In this section we compare 11 films with (11-20) faces. With r2SCAN in VASP 6.6.1, we calculate their minimum direct gap and ionisation energy, which the table lists.

| crystal | crystal structure | film | minimum direct gap (eV) | ionisation energy (eV) |
|---|---|---|---|---|
| GePb2C(11-20) | R3m | 4.0 Å | 0.64 | 4.577 |
| CaCd2P2(11-20) | P-3m1 | 6.4 Å | 0.79 | 4.623 |
| In3P2N(11-20) | P3m1 | 7.9 Å | 1.05 | 5.393 |
| SrCuSb(11-20) | P6_3/mmc | 8.9 Å | 1.05 | 3.713 |
| InAlN2(11-20) | R3m | 8.3 Å | 1.17 | 5.234 |
| HgGeS(11-20) | P3m1 | 8.9 Å | 1.28 | 5.230 |
| Si2GeSn(11-20) | R3m | 6.2 Å, H-capped | 1.72 | 4.862 |
| ScInN2(11-20) | P3m1 | 7.1 Å | 1.78 | 4.694 |
| Al3Ga2As5(11-20) | R3m | 4.0 Å | 2.31 | 5.749 |
| Al2O3(11-20) | R3m | 6.0 Å | 4.85 | 6.916 |
| KAsF6(11-20) | R-3 | 7.4 Å | 6.50 | 10.133 |

As a rule, the table shows a larger minimum direct gap for crystals whose ionisation energy is higher. The trend breaks for In3P2N(11-20) and ScInN2(11-20). Although the ionisation energy of In3P2N(11-20) is higher (5.393 eV, compared with 4.694 eV for ScInN2(11-20)), the minimum direct gap of In3P2N(11-20) is smaller (1.05 eV, compared with 1.78 eV).